## Change in volume per atom, maximum gap near the Fermi level and distance to the site's neighbours of point defects in crystals that contain carbon

For 12 point defects in crystals that contain carbon, the change in volume per atom, maximum gap near the Fermi level and distance to the site's neighbours were calculated with HSE06 using the unnamed code, and the results are collected in the table.

| crystal | crystal structure | defect | change in volume (%) | max. gap near the Fermi level (eV) | mean distance to neighbours (Å) |
|---|---|---|---|---|---|
| SiC | P6_3mc | 6.25% As | 4.72 | 0.78 | 2.22 |
| CdCN2 | R-3m | 25% Ga | -3.55 | 1.36 | 2.28 |
| SrB2C2 | I4/mcm | Ga-doped, cell of 40 atoms | 3.21 | 0.80 | 1.84 |
| AgCSN | Pnnm | 25% Se | 2.77 | 3.21 | 1.81 |
| CuBC4N4 | P-43m | P-doped, cell of 40 atoms | 2.59 | 4.08 | 1.53 |
| Si2CN4 | Aea2 | Sn-doped, cell of 28 atoms | -2.45 | 3.28 | 1.87 |
| LaCO | C2/m | P-doped, cell of 24 atoms | 2.42 | 1.88 | 1.61 |
| Al6C3N2 | R-3m | Ga-doped, cell of 44 atoms | 0.34 | 0.33 | 1.93 |
| Al4C3 | R-3m | In-doped, cell of 63 atoms | 1.17 | 2.21 | 2.06 |
| Al4CO4 | Cmc2_1 | 12.5% Pb | 5.86 | 1.57 | 2.30 |
| LiH3C3N3ClO3 | R3m | Br-doped, cell of 56 atoms | 2.47 | 5.99 | 2.19 |
| Y2C3N6 | C2/m | 8.33% As | 25.32 | 3.05 | 1.80 |

In this table, the distance to the site's neighbours and the change in volume per atom showed no clear relation. A nearly equal distance to the site's neighbours did not mean a similar change in volume per atom: AgCSN with 25% Se (1.81 Å) and Y2C3N6 with 8.33% As (1.80 Å) gave a change in volume per atom of 2.77 % and 25.32 %, respectively. In this set, the change in volume per atom was largest for Y2C3N6 with 8.33% As, with 25.32 %, and smallest for CdCN2 with 25% Ga, with -3.55 %.